The table below lists the maximum gap near the Fermi level and maximum atomic spin moment of 6 point defects in crystals that contain germanium, all of which I calculated with r2SCAN+D3(BJ) in VASP. Before these calculations, I had relaxed the crystal structures with r2SCAN.

| crystal | crystal structure | defect | max. gap near the Fermi level (eV) | max. spin moment of an atom (μB) |
|---|---|---|---|---|
| Ge2SiN4 | I-42d | N interstitial, cell of 29 atoms | 0.851 | 0.35 |
| GeCS4 | I-4 | Sb-doped, cell of 30 atoms | 0.941 | 0.14 |
| Si3Ge2SnN8 | C2 | Si vacancy (site 2 of 2), cell of 27 atoms | 1.125 | 0.58 |
| Si5GeN8 | R-3m | C-doped, cell of 28 atoms | 1.466 | 0.34 |
| Al4GeO8 | C2/m | Al vacancy (4-fold site), cell of 25 atoms | 3.466 | 0.68 |
| Mg4SiGeO8 | P3m1 | Mg vacancy (site 2 of 2), cell of 27 atoms | 4.213 | 0.33 |

Of all the crystals in the table, the Mg vacancy in Mg4SiGeO8 has the largest maximum gap near the Fermi level (4.213 eV) and the N interstitial in Ge2SiN4 the smallest (0.851 eV). I could not find any clear relation between the maximum atomic spin moment and the maximum gap near the Fermi level in this table.